**Table of distance to the site's neighbours and change in volume per atom for point defects in crystals that contain zinc**

The table below holds the distance to the site's neighbours and change in volume per atom for 11 point defects in crystals that contain zinc. All values are computed with SevenNet-l3i5 in SevenNet.

```json
[
  {"crystal": "Zn2SiGeAs4", "crystal structure": "I-4", "defect": "Bi-doped, cell of 32 atoms", "mean distance to neighbours (Å)": 2.792, "change in volume (%)": 2.53},
  {"crystal": "ZnP2", "crystal structure": "Pna2_1", "defect": "Sn-doped, cell of 24 atoms", "mean distance to neighbours (Å)": 2.563, "change in volume (%)": 3.09},
  {"crystal": "Mg2ZnCdS4", "crystal structure": "Pm", "defect": "P-doped, cell of 32 atoms", "mean distance to neighbours (Å)": 2.437, "change in volume (%)": 0.78},
  {"crystal": "ZnO", "crystal structure": "rock salt", "defect": "Se-doped, cell of 54 atoms", "mean distance to neighbours (Å)": 2.393, "change in volume (%)": 3.02},
  {"crystal": "MgZn3S4", "crystal structure": "P3m1", "defect": "6.25% As", "mean distance to neighbours (Å)": 2.384, "change in volume (%)": 1.13},
  {"crystal": "InGaZnO4", "crystal structure": "R3m", "defect": "Co-doped, cell of 28 atoms", "mean distance to neighbours (Å)": 2.111, "change in volume (%)": -2.07},
  {"crystal": "ZnCdO2", "crystal structure": "P3m1", "defect": "Sn-doped, cell of 48 atoms", "mean distance to neighbours (Å)": 2.072, "change in volume (%)": 0.35},
  {"crystal": "MgZn2CdO4", "crystal structure": "Pm", "defect": "N-doped, cell of 32 atoms", "mean distance to neighbours (Å)": 2.072, "change in volume (%)": 0.16},
  {"crystal": "ZnPt3O6", "crystal structure": "Cmmm", "defect": "Co-doped, cell of 40 atoms", "mean distance to neighbours (Å)": 1.993, "change in volume (%)": -0.95},
  {"crystal": "MgZn2O3", "crystal structure": "P3m1", "defect": "25% Cu", "mean distance to neighbours (Å)": 1.993, "change in volume (%)": -0.97},
  {"crystal": "MgZnO2", "crystal structure": "P3m1", "defect": "12.5% Ga", "mean distance to neighbours (Å)": 1.911, "change in volume (%)": 0.33}
]
```

On the whole, a larger distance to the site's neighbours goes with a larger change in volume per atom in this table. Co-doped InGaZnO4 has a larger distance to the site's neighbours than MgZnO2 with 12.5% Ga (2.111 Å against 1.911 Å), yet its change in volume per atom is smaller (−2.07 % against 0.33 %).